I calculated the band gap and ionisation energy of 12 films that contain zinc with LDA, running SIESTA 5.4.2, and set out the values in the table below.

```
crystal          crystal structure                     film  band gap (eV)  ionisation energy (eV)
Mg2Zn3F10(001)                   –   8 Å, Mg at the surface           4.44                   7.092
ZnF2(001)                   rutile                    7.8 Å           3.93                   7.483
ZnSe(11-20)               wurtzite                    4.0 Å           3.13                   6.190
Zn2SeS(11-20)                  R3m                    4.0 Å           3.03                   6.055
Zn3Hg2F10(001)                   –   8 Å, Hg at the surface           2.47                   6.499
MgZn3O4(11-20)                P3m1                    6.4 Å           2.03                   5.897
ZnTe(110)              zinc blende                    6.6 Å           1.65                   5.311
ZnO(10-10)                wurtzite                    5.6 Å           1.53                   6.284
ZnHgTeSe(11-20)               P3m1                    8.5 Å           1.47                   5.425
MgZnO2(001)                      –  12 Å, Zn at the surface           1.32                   5.734
ZnCd2Te2S(010)                Imm2                    8.6 Å           1.09                   5.279
SrZnTe2(110)                     –   9 Å, Zn at the surface           0.20                   5.819
```

A larger band gap goes, in most cases, with a higher ionisation energy. Consider ZnTe(110) and SrZnTe2(110). The band gap is 1.65 eV for ZnTe(110) and 0.20 eV for SrZnTe2(110), so ZnTe(110) has the larger band gap. Its ionisation energy, however, is lower: 5.311 eV, as against 5.819 eV. No crystal in the table exceeds ZnF2(001) in ionisation energy (7.483 eV), and none falls below ZnCd2Te2S(010) (5.279 eV).